# Ionisation energy and band gap of films that contain silicon

Calculations with WC in SIESTA 5.4.2 gave the ionisation energy and band gap of 13 films that contain silicon, which are listed in the table. The structures used here had first been relaxed with PBE.

```
crystal          crystal structure              film  ionisation energy (eV)  band gap (eV)
BaAl2Si2(010)                 Pnma             4.3 Å                   3.277          0.446
LaNbSi2O8(100)               I-4m2             3.5 Å                   6.633          1.140
Mg2SiSnN4(100)                 I-4             4.7 Å                   4.302          0.725
SiGe3Sn2(11-20)               P3m1   4.2 Å, H-capped                   4.945          1.733
LaSi(010)                     Pnma             4.0 Å                   2.169          0.219
Si2Sn(010)                    Imm2  18.6 Å, H-capped                   4.366          0.445
Si3N4(0001)                 P6_3/m             7.3 Å                   5.708          1.745
SiGe5(010)                    Imm2  18.2 Å, H-capped                   4.248          0.491
SiGeSn2(110)                  Imm2   8.3 Å, H-capped                   4.795          1.106
K2SiPbTe4(010)                C2/m             4.2 Å                   4.595          1.748
SiC(11-20)                wurtzite   4.6 Å, H-capped                   5.492          3.598
SiGe(110)              zinc blende  21.8 Å, H-capped                   4.381          0.780
Si5Ge(11-20)                  P3m1   7.8 Å, H-capped                   4.649          1.157
```

At the two ends of the range of ionisation energy stood LaNbSi2O8(100) with 6.633 eV and LaSi(010) with 2.169 eV. A higher ionisation energy tended to go with a larger band gap in this table. Not every pair followed it. LaNbSi2O8(100) had a higher ionisation energy than K2SiPbTe4(010) (6.633 eV against 4.595 eV), but a band gap of 1.140 eV, which was smaller than the 1.748 eV of K2SiPbTe4(010). Si2Sn(010) compared with SiGe5(010) is an exception too. Although the ionisation energy of Si2Sn(010) is higher (4.366 eV against 4.248 eV), its band gap is smaller: 0.445 eV against 0.491 eV.